## Results for crystals of four elements: bulk modulus and density

For 18 crystals of four elements, the table gives the bulk modulus and density. These are calculated values, obtained with PET-OMat-S in UPET 0.3.1. The column with the mean atomic mass needs no calculation, since it follows from the formula.

```json
[
  {"crystal": "Mg3ZnC4N8", "structure": "C2", "mean atomic mass (u)": 18.65, "bulk modulus (GPa)": 61.5, "density (g/cm³)": 2.19},
  {"crystal": "SrNiSi2O6", "structure": "C2/c", "mean atomic mass (u)": 29.85, "bulk modulus (GPa)": 110.2, "density (g/cm³)": 4.19},
  {"crystal": "Nb2VCN2", "structure": "Amm2", "mean atomic mass (u)": 46.13, "bulk modulus (GPa)": 304.3, "density (g/cm³)": 7.30},
  {"crystal": "CsSrAl7Ge", "structure": "P4mm", "mean atomic mass (u)": 48.20, "bulk modulus (GPa)": 42.6, "density (g/cm³)": 3.39},
  {"crystal": "SiGeSn2N4", "structure": "Pmc2_1", "mean atomic mass (u)": 49.27, "bulk modulus (GPa)": 110.0, "density (g/cm³)": 5.99},
  {"crystal": "Ti4TaNb2Al9", "structure": "Pmmm", "mean atomic mass (u)": 50.07, "bulk modulus (GPa)": 120.2, "density (g/cm³)": 5.07},
  {"crystal": "BaSrZr2O6", "structure": "P4/mmm", "mean atomic mass (u)": 50.34, "bulk modulus (GPa)": 149.3, "density (g/cm³)": 5.63},
  {"crystal": "LaFeSO2", "structure": "P4/mmm", "mean atomic mass (u)": 51.76, "bulk modulus (GPa)": 121.0, "density (g/cm³)": 5.61},
  {"crystal": "HfTi3Si3Ge", "structure": "Pm", "mean atomic mass (u)": 59.87, "bulk modulus (GPa)": 142.0, "density (g/cm³)": 6.27},
  {"crystal": "TiMnPb2O6", "structure": "P4/mmm", "mean atomic mass (u)": 61.32, "bulk modulus (GPa)": 152.8, "density (g/cm³)": 8.31},
  {"crystal": "TaSi2SnC2", "structure": "P3m1", "mean atomic mass (u)": 63.31, "bulk modulus (GPa)": 158.8, "density (g/cm³)": 7.29},
  {"crystal": "Co3Pd2RuSi3", "structure": "Amm2", "mean atomic mass (u)": 63.88, "bulk modulus (GPa)": 200.7, "density (g/cm³)": 8.48},
  {"crystal": "Al2Ga2SbAs3", "structure": "Cmm2", "mean atomic mass (u)": 67.49, "bulk modulus (GPa)": 57.4, "density (g/cm³)": 4.44},
  {"crystal": "Al2Ga3SbAs4", "structure": "R3m", "mean atomic mass (u)": 68.46, "bulk modulus (GPa)": 59.1, "density (g/cm³)": 4.57},
  {"crystal": "Zr2VRu3Si3", "structure": "Amm2", "mean atomic mass (u)": 68.98, "bulk modulus (GPa)": 187.2, "density (g/cm³)": 7.50},
  {"crystal": "ZnSnAsP", "structure": "Cc", "mean atomic mass (u)": 72.50, "bulk modulus (GPa)": 57.6, "density (g/cm³)": 4.87},
  {"crystal": "MnAl2ReSn2", "structure": "P-4m2", "mean atomic mass (u)": 88.76, "bulk modulus (GPa)": 101.6, "density (g/cm³)": 8.00},
  {"crystal": "GaAgHg2Se4", "structure": "I-42m", "mean atomic mass (u)": 111.83, "bulk modulus (GPa)": 44.9, "density (g/cm³)": 6.57}
]
```

Crystals with a higher density mostly have a higher bulk modulus as well, though the trend is not strict. One exception is GaAgHg2Se4, with a density of 6.57 g/cm³ and a bulk modulus of 44.9 GPa, compared with SrNiSi2O6, with a density of 4.19 g/cm³ and a bulk modulus of 110.2 GPa. Its density is higher, but its bulk modulus is lower. A similar density does not mean a similar bulk modulus. For Nb2VCN2 and TaSi2SnC2 the density is 7.30 g/cm³ and 7.29 g/cm³, but the bulk modulus is 304.3 GPa and 158.8 GPa. Of all the crystals listed, Nb2VCN2 has the highest bulk modulus (304.3 GPa) and CsSrAl7Ge the lowest (42.6 GPa). Averaged over the 3 crystals that contain gallium, the bulk modulus is 53.8 GPa. For the rest of the table it is 134.7 GPa.